# Calculated distance to the site's neighbours and change in volume per atom of point defects in crystals that contain silicon

Below are the distance to the site's neighbours and change in volume per atom for 10 point defects in crystals that contain silicon. I obtained every value from PBEsol calculations run in the unnamed code.

| crystal | crystal structure | defect | mean distance to neighbours (Å) | change in volume (%) |
|---|---|---|---|---|
| Si3C | Imm2 | 3.33% B | 1.686 | −2.408 |
| MoSi7C8 | R3m | 4.17% N | 1.909 | −0.465 |
| InCuSiSe4 | I-4 | Al-doped, cell of 35 atoms | 2.400 | −0.218 |
| CoSi2 | fluorite | Fe-doped, cell of 24 atoms | 2.297 | 0.196 |
| HfTiSi2 | Pmn2_1 | Al-doped, cell of 32 atoms | 2.663 | 0.756 |
| SiC | zinc blende | Cl-doped, cell of 54 atoms | 2.336 | 1.886 |
| Ni2PtIrSi4 | Pm | Ag-doped, cell of 32 atoms | 2.660 | 1.909 |
| Ni8Si7Ge | Cm | 6.25% Ag | 2.577 | 2.293 |
| W3MoSi8 | P2/m | 6.25% In | 2.702 | 2.689 |
| Sr3SiO | Pnma | 25% P | 2.821 | 9.197 |

I see a general tendency for a larger change in volume per atom to go with a larger distance to the site's neighbours. The trend does not hold for Ni8Si7Ge with 6.25% Ag and Al-doped HfTiSi2. Although the change in volume per atom of Ni8Si7Ge with 6.25% Ag is larger (2.293 % compared with 0.756 %), its distance to the site's neighbours of 2.577 Å is smaller than the 2.663 Å of Al-doped HfTiSi2. Of the crystals in the table, Sr3SiO with 25% P has the largest change in volume per atom (9.197 %) and Si3C with 3.33% B the smallest change in volume per atom (−2.408 %). The 3 crystals that contain carbon have a mean change in volume per atom of −0.329 %, while the others average 2.403 %.